Let's look at 14 films that contain zinc. We use SevenNet 0.13.0 with SevenNet-l3i5+D3(BJ) to calculate their mean nearest-neighbour distance and surface energy, and the table sums them up.

```
crystal          crystal structure    film  mean nearest-neighbour distance (Å)  surface energy (J/m²)
MgZnO2(010)                   Cmmm  11.7 Å                               1.9339                   3.19
ZnGeN2(010)                 Pna2_1   6.4 Å                               1.8532                   2.07
ZrZnO3(11-20)                  R3c   5.3 Å                               1.9749                   1.41
MgZn3O4(010)                    Cm   8.1 Å                               1.9402                   1.32
ZnO(10-10)                wurtzite   8.5 Å                               1.9243                   1.14
Zn2CdO3(010)                  Imm2   5.0 Å                               1.9455                   1.14
Zn3CdO4(11-20)                P3m1   5.0 Å                               1.9524                   1.04
Zn4Se3S(11-20)                 R3m   5.9 Å                               2.3656                   0.64
MgZnSe2(11-20)                 R3m  12.2 Å                               2.4580                   0.62
MgZnF4(100)                   Cmmm   6.7 Å                               1.9776                   0.61
ZnTe(10-10)                 P6_3mc   5.0 Å                               2.5564                   0.60
Mg2ZnHgSe4(010)                 Cm   4.2 Å                               2.4751                   0.44
ZnCd3Te4(010)                   Cm   9.0 Å                               2.7200                   0.31
ZnCdTe2(11-20)                 R3m   4.4 Å                               2.6418                   0.31
```

If we compare any two crystals, the one with the higher surface energy most often has the smaller mean nearest-neighbour distance. Compare ZrZnO3(11-20) with ZnO(10-10). With 1.41 J/m² against 1.14 J/m², ZrZnO3(11-20) has the higher surface energy, yet its mean nearest-neighbour distance of 1.9749 Å comes out larger than the 1.9243 Å we find for ZnO(10-10).